The 14 crystals of space group Cmmm considered here were each calculated with SevenNet-0, using SevenNet 0.13.0, and their density, mean nearest-neighbour distance and formation energy are collected in the table.

| crystal | density (g/cm³) | mean nearest-neighbour distance (Å) | formation energy (eV/atom) |
|---|---|---|---|
| YTaO4 | 6.75 | 2.043 | −3.184 |
| LaTaO4 | 7.02 | 2.068 | −3.101 |
| HfGeO4 | 7.79 | 1.951 | −2.564 |
| ZrTi2Pb3O9 | 7.86 | 2.108 | −2.352 |
| SiGeSn2O8 | 6.04 | 1.885 | −1.839 |
| HfTi3N4 | 7.71 | 2.155 | −1.788 |
| Sb3O7F | 6.02 | 1.982 | −1.366 |
| ZrHfN | 9.81 | 2.241 | −1.264 |
| VCoS4 | 4.17 | 2.231 | −0.441 |
| Zr4Cu4HgGe | 8.55 | 2.628 | −0.305 |
| ZrHfCo4Ni4 | 9.23 | 2.405 | −0.120 |
| FeNi6Pt | 10.87 | 2.470 | −0.009 |
| Ni3Cu | 8.98 | 2.413 | 0.073 |
| Nb3Ag | 8.79 | 2.817 | 0.084 |

Among the crystals in the table, FeNi6Pt has the highest density, at 10.87 g/cm³, and VCoS4 has the lowest density, at 4.17 g/cm³. Crystals with a higher density tend to have a larger mean nearest-neighbour distance as well, although the trend is not without exceptions. HfGeO4 and VCoS4 go against this tendency. HfGeO4 has the higher density of the two (7.79 g/cm³ against 4.17 g/cm³). Yet its mean nearest-neighbour distance is smaller: 1.951 Å against 2.231 Å. Taking separately the 3 crystals that contain nickel, one finds a mean density of 9.69 g/cm³ for them and of 7.32 g/cm³ for the rest.